# Computed minimum direct gap and lattice parameter c of crystals of space group Pca2_1

We calculated the minimum direct gap and lattice parameter c of 6 crystals of space group Pca2_1 with PBE. The calculations were run in the unnamed plane-wave code, and the results are collected in the table below.

| crystal | minimum direct gap (eV) | c (Å) |
|---|---|---|
| LiSiNO | 5.417 | 4.79 |
| HfO2 | 4.585 | 5.10 |
| ZrO2 | 3.977 | 5.13 |
| HfS2 | 1.488 | 6.17 |
| ZrS2 | 1.202 | 6.18 |
| TiS2 | 0.516 | 5.88 |

Among these crystals the lattice parameter c is largest for ZrS2 and smallest for LiSiNO, with values of 6.18 Å and 4.79 Å. As a rule, crystals with a larger lattice parameter c have a smaller minimum direct gap, though the tendency is not strict. One exception is HfS2. Its lattice parameter c is larger than that of TiS2 (6.17 Å against 5.88 Å), yet its minimum direct gap is larger (1.488 eV against 0.516 eV). Consider TiS2 5.88 Å, ZrS2 6.18 Å, HfS2 6.17 Å. One element moves down its group while the rest stay the same, yet the lattice parameter c goes up at some steps and down at others. For the 3 crystals that contain sulfur, the mean lattice parameter c comes to 6.08 Å. The remaining crystals give a mean of 5.01 Å.